### The mean nearest-neighbour distance and density of crystals of space group I-4m2

The table lists the mean nearest-neighbour distance and density of 10 crystals of space group I-4m2, calculated with r2SCAN in the unnamed plane-wave code. The mean atomic mass is not a calculated result. It follows directly from the formula.

| crystal | mean atomic mass (u) | mean nearest-neighbour distance (Å) | density (g/cm³) |
|---|---|---|---|
| Hg5Se2S3 | 125.71 | 2.6025 | 7.6 |
| Hf2GeSnO8 | 56.36 | 1.8830 | 7.6 |
| Zr2TiMoN4 | 47.79 | 2.1771 | 7.2 |
| ZrNiRuSi2 | 61.43 | 2.4404 | 7.1 |
| MgHg4Te5 | 146.47 | 2.8307 | 6.9 |
| Mg2Hg3Te5 | 128.84 | 2.8158 | 6.2 |
| Ga3Sb2N | 77.78 | 2.3670 | 5.9 |
| In2GeTe2S2 | 88.80 | 2.7687 | 5.5 |
| In2CuPSe2 | 80.35 | 2.4892 | 5.3 |
| Si4GeC5 | 24.50 | 1.8969 | 3.8 |

The mean nearest-neighbour distance and the mean atomic mass tend to rise together in this table. A crystal with a larger mean nearest-neighbour distance will most often have a higher mean atomic mass. A few may break the pattern. Here is a case that breaks the rule. Zr2TiMoN4 has a mean nearest-neighbour distance of 2.1771 Å, Hf2GeSnO8 one of 1.8830 Å. So the mean nearest-neighbour distance is larger for Zr2TiMoN4. Its mean atomic mass is 47.79 u, though, and that is lower than 56.36 u for Hf2GeSnO8. For MgHg4Te5 the mean nearest-neighbour distance is 2.8307 Å. No crystal in the table goes above that. For Hf2GeSnO8 it is 1.8830 Å, and none goes below.